**Calculated minimum direct gap, volume per atom and effective hole mass for crystals that contain arsenic**

Calculated with r2SCAN in the unnamed code, the minimum direct gap, volume per atom and effective hole mass of 8 crystals that contain arsenic are listed here. Mean atomic masses come from the formulas, not from the calculations.

```
crystal            minimum direct gap (eV)  volume per atom (Å³)  hole mass (mₑ)  mean atomic mass (u)
FeAsI (Pmn2_1)                       0.910                  19.6            0.83                 85.89
AlGa2SbAs2 (Imm2)                    0.871                  24.8            0.14                 73.01
SrZn2AsP (P4mm)                      0.638                  24.0            0.37                 64.86
Al3SbAsP (Imm2)                      1.577                  24.1            0.27                 51.43
AlAs (wurtzite)                      2.296                  22.9            0.33                 50.95
Al7As6P (R3m)                        2.547                  22.5            0.29                 47.81
Al5As2P3 (Imm2)                      1.674                  21.4            0.42                 37.77
Al5As2P2N (R3m)                      0.415                  19.3            0.34                 36.07
```

Of all entries, AlGa2SbAs2 has the largest volume per atom (24.8 Å³) and Al5As2P2N the smallest (19.3 Å³). Where the effective hole mass is larger, the volume per atom is mostly smaller. The tendency fails for SrZn2AsP and Al7As6P: effective hole mass 0.37 mₑ against 0.29 mₑ, volume per atom 24.0 Å³ against 22.5 Å³. The crystal with the larger effective hole mass, SrZn2AsP, has the larger volume per atom.